### Crystals of space group Fm-3m and their calculated mean nearest-neighbour distance and maximum zone-centre phonon frequency without LO shift

Calculated values of the mean nearest-neighbour distance and maximum zone-centre phonon frequency without LO shift are reported for 9 crystals of space group Fm-3m. MACE was used throughout, with MACE-MPA-0 as the method.

```
crystal     mean nearest-neighbour distance (Å)  max. phonon at Γ, no LO shift (cm⁻¹)
Ca2ScRuO6                                2.1289                                835.66
Sr2ScRuO6                                2.1528                                779.42
Ba2MgWO6                                 2.1729                                773.04
KPb2IO6                                  2.1772                                716.60
Ba2ScRuO6                                2.1893                                717.75
LaYSc2O6                                 2.1904                                830.45
ScTaPb2Se6                               2.7505                                261.47
Li3Sb                                    2.8403                                335.27
YAg3Br6                                  2.9863                                200.49
```

Of all entries, YAg3Br6 shows the largest mean nearest-neighbour distance (2.9863 Å) and Ca2ScRuO6 the smallest (2.1289 Å). A tendency for the mean nearest-neighbour distance to be smaller in crystals whose maximum zone-centre phonon frequency without LO shift is higher can be seen in the table. An exception is found for LaYSc2O6 and Ba2MgWO6. The maximum zone-centre phonon frequency without LO shift of LaYSc2O6 is higher (830.45 cm⁻¹ against 773.04 cm⁻¹), yet its mean nearest-neighbour distance is larger (2.1904 Å against 2.1729 Å). For Ca2ScRuO6 2.1289 Å, Sr2ScRuO6 2.1528 Å, Ba2ScRuO6 2.1893 Å, where one element is replaced by the next heavier member of its group, the mean nearest-neighbour distance becomes larger at each step.

The synthesizability of these crystals cannot be inferred from calculations of this kind, and a number of them exist only on paper.